Silver-doped crystals: distance to the site's neighbours, gap between filled and empty levels and change in volume per atom

Calculated values of the distance to the site's neighbours, gap between filled and empty levels and change in volume per atom follow for 10 silver-doped crystals. The method is PBE, and the program is GPAW 26.7.0.

```
crystal    crystal structure                                                                 defect  mean distance to neighbours (Å)  gap between filled and empty levels (eV)  change in volume (%)
Na2LiAlH6              Fm-3m                                             Ag-doped, cell of 40 atoms                            1.967                                      1.13                  3.29
Na5AuSO2              P4/mmm                                             Ag-doped, cell of 36 atoms                            2.029                                      1.94                 -0.06
CaCdF4                  Pmmn                                             Ag-doped, cell of 24 atoms                            2.406                                      0.47                  0.63
LiBC                P6_3/mmc                                             Ag-doped, cell of 54 atoms                            2.483                                      0.78                  2.16
CuInS2                 I-42d                                             Ag-doped, cell of 32 atoms                            2.532                                      0.02                  1.72
GaCuSe2                I-42d                                             Ag-doped, cell of 32 atoms                            2.605                                      0.02                  1.60
ZnCdTe2                  R3m                                             Ag-doped, cell of 28 atoms                            2.798                                      0.00                  0.31
SnPb2S3               P2_1/m                                             Ag-doped, cell of 24 atoms                            2.892                                      0.00                 -3.52
Ge3TeSeS                  Cm  Ag-doped, −1.5% biaxial strain in the (11-20) plane, cell of 24 atoms                            2.913                                      0.00                 -0.73
PbTe               rock salt                                             Ag-doped, cell of 32 atoms                            3.149                                      0.00                 -2.17
```

Averaged over the 3 crystals that contain tellurium, the gap between filled and empty levels is 0.00 eV. Averaged over the others, it is 0.62 eV. The gap between filled and empty levels tends to fall as the distance to the site's neighbours rises. Compare Ag-doped Na5AuSO2 with Ag-doped Na2LiAlH6: the distance to the site's neighbours is 2.029 Å and 1.967 Å, so Ag-doped Na5AuSO2 has the larger distance to the site's neighbours. The gap between filled and empty levels of Ag-doped Na5AuSO2 (1.94 eV) is nevertheless larger than that of Ag-doped Na2LiAlH6 (1.13 eV).